### Results for ionisation energy, band gap and electron affinity of films that contain oxygen

The ionisation energy, band gap and electron affinity of 12 films that contain oxygen were calculated with WC by means of SIESTA 5.4.2. The values are reported in the table below. The crystal structures had been relaxed beforehand with r2SCAN.

| crystal | crystal structure | film | ionisation energy (eV) | band gap (eV) | electron affinity (eV) |
|---|---|---|---|---|---|
| LaYO3(10-10) | R32 | 6.9 Å | 4.3 | 3.198 | 1.1 |
| NbVO4(110) | I4_1md | 4.7 Å | 5.0 | 0.204 | 4.8 |
| Ba2YNbO6(110) | Fm-3m | 8.9 Å | 5.1 | 2.359 | 2.7 |
| Sr2GaSbO6(100) | I4/m | 11.0 Å | 5.8 | 0.926 | 4.9 |
| MgTi2O5(001) | Cmcm | 10.0 Å | 5.9 | 2.217 | 3.7 |
| LiTaO3(11-20) | R3c | 5.2 Å | 6.2 | 3.900 | 2.3 |
| YAlO3(11-20) | R-3c | 5.3 Å | 6.2 | 4.153 | 2.1 |
| Li2TiO3(010) | C2/c | 12.8 Å | 6.2 | 1.893 | 4.4 |
| CuPbAsO4(001) | P-1 | 15.0 Å | 6.4 | 1.643 | 4.7 |
| ScTaO4(010) | P2/c | 17.0 Å | 6.7 | 3.952 | 2.8 |
| ZrGeO4(001) | I4_1/a | 10.5 Å | 7.3 | 3.734 | 3.6 |
| SiO2(101) | P4_12_12 | 8.2 Å | 8.5 | 5.683 | 2.8 |

As a rule, though not without exceptions, the crystals with the larger band gaps are those with the smaller electron affinities. An exception is provided by SiO2(101) and LaYO3(10-10). The band gap is larger for SiO2(101), at 5.683 eV compared with 3.198 eV, yet the electron affinity of SiO2(101) is larger, at 2.8 eV compared with 1.1 eV. The band gap ranges from 0.204 eV for NbVO4(110) to 5.683 eV for SiO2(101).